## A table of densities of states near the Fermi level for crystals that contain nitrogen

For this table we took 18 crystals that contain nitrogen and ran PW91 calculations in FLEUR to get their densities of states near the Fermi level. Before any of this, the crystal structures had been relaxed with PBEsol. The mean atomic mass was simply worked out from each formula and was not part of the calculated results.

<table>
<tr><th>crystal</th><th>mean atomic mass (u)</th><th>DOS within 0.2 eV of the Fermi level (states/eV per atom)</th></tr>
<tr><td>Zr3CN (R-3)</td><td>60</td><td>0.732</td></tr>
<tr><td>ZrHfGeN (R3m)</td><td>89</td><td>0.418</td></tr>
<tr><td>RuMoCN (P-6m2)</td><td>56</td><td>0.693</td></tr>
<tr><td>Al3PN2 (P3m1)</td><td>23</td><td>0.117</td></tr>
<tr><td>TiTaCN (P3m1)</td><td>64</td><td>0.731</td></tr>
<tr><td>TiNbCN (P3m1)</td><td>42</td><td>0.723</td></tr>
<tr><td>ZrWN2 (P-6m2)</td><td>76</td><td>0.155</td></tr>
<tr><td>RuWCN (P-6m2)</td><td>78</td><td>0.659</td></tr>
<tr><td>Al3SbN2 (P3m1)</td><td>38</td><td>0.170</td></tr>
<tr><td>Zr2CN (R-3m)</td><td>52</td><td>0.251</td></tr>
<tr><td>ZrTi2N3 (I4/mmm)</td><td>38</td><td>0.386</td></tr>
<tr><td>Ta2WCN2 (P3m1)</td><td>98</td><td>0.112</td></tr>
<tr><td>HfMoN (P3m1)</td><td>96</td><td>0.306</td></tr>
<tr><td>ZrNb2CN2 (I4/mmm)</td><td>53</td><td>0.404</td></tr>
<tr><td>Zr2SeN (R-3m)</td><td>69</td><td>0.429</td></tr>
<tr><td>TaNbN (P3m1)</td><td>96</td><td>0.378</td></tr>
<tr><td>HfMoN2 (P-6m2)</td><td>76</td><td>0.610</td></tr>
<tr><td>ScN (rock salt)</td><td>29</td><td>0.022</td></tr>
</table>

Of all the crystals, Zr3CN had the highest density of states near the Fermi level, 0.732 states/eV per atom, and ScN had the lowest density of states near the Fermi level, 0.022 states/eV per atom. Knowing the density of states near the Fermi level of a crystal in this set told us little about its mean atomic mass. We grouped together the 3 crystals that contain titanium. Their density of states near the Fermi level averaged 0.613 states/eV per atom, while the other crystals averaged 0.364 states/eV per atom.